### Fermi velocity and density of states near the Fermi level of crystals with the rock-salt structure

We ran r2SCAN calculations in GPAW on 9 crystals with the rock-salt structure, and the table shows the resulting Fermi velocity and density of states near the Fermi level. The geometries were taken from an earlier relaxation with PBEsol. Note on the columns: the mean atomic mass follows from the formula alone and does not depend on the calculations.

\begin{tabular}{lrrr}
\hline
crystal & mean Fermi velocity (×10⁵ m/s) & mean atomic mass (u) & DOS within 0.2 eV of the Fermi level (states/eV per atom) \\
\hline
HfN & 11.37 & 96 & 0.3 \\
ZrN & 10.65 & 53 & 0.3 \\
GeC & 7.16 & 42 & 0.4 \\
TiN & 7.50 & 31 & 0.4 \\
SnN & 8.41 & 66 & 0.4 \\
ZnTe & 6.33 & 96 & 0.4 \\
YSe & 8.91 & 84 & 0.5 \\
CuO & 4.74 & 40 & 0.7 \\
CeTe & 0.99 & 134 & 3.7 \\
\hline
\end{tabular}

There is a general tendency for the Fermi velocity to be lower in crystals whose density of states near the Fermi level is higher, with some exceptions. YSe and GeC break the pattern: YSe has the higher density of states near the Fermi level of the two (0.5 states/eV per atom versus 0.4 states/eV per atom), and still its Fermi velocity (8.91 ×10⁵ m/s) is higher than that of GeC (7.16 ×10⁵ m/s).